This entry covers 8 films that contain aluminium. Their ionisation energy, electron affinity and minimum direct gap come from SCAN calculations run in GPAW. Each crystal structure had first been relaxed with PBE, and these calculations build on that.

| crystal | crystal structure | film | ionisation energy (eV) | electron affinity (eV) | minimum direct gap (eV) |
|---|---|---|---|---|---|
| AlGa2As2P(11-20) | P3m1 | 4.0 Å | 5.7 | 3.7 | 2.18 |
| AlN(0001) | P6_3/mmc | 18.8 Å | 5.3 | 1.6 | 3.63 |
| AlGa2As3(11-20) | P3m1 | 8.1 Å | 5.3 | 4.0 | 1.58 |
| Al6As5P(10-10) | P31m | 12.0 Å | 5.7 | 3.8 | 1.98 |
| Al2Ga3AsP4(100) | Imm2 | 7.9 Å | 5.7 | 4.1 | 1.62 |
| AlAs(110) | zinc blende | 6.1 Å | 5.6 | 5.1 | 0.77 |
| Al2Ga3As5(100) | Imm2 | 6.1 Å | 5.4 | 4.9 | 0.82 |
| Al3GaAs3P(010) | Cm | 8.0 Å | 5.6 | 4.2 | 1.76 |

As a rule, the electron affinity goes down as the minimum direct gap goes up, though not in every case. It does not hold for Al3GaAs3P(010) and AlGa2As3(11-20). Here the crystal with the larger minimum direct gap, Al3GaAs3P(010) (1.76 eV against 1.58 eV), is also the one whose electron affinity is larger (4.2 eV against 4.0 eV). AlN(0001) has the largest minimum direct gap in the table, at 3.63 eV, and AlAs(110) the smallest, at 0.77 eV.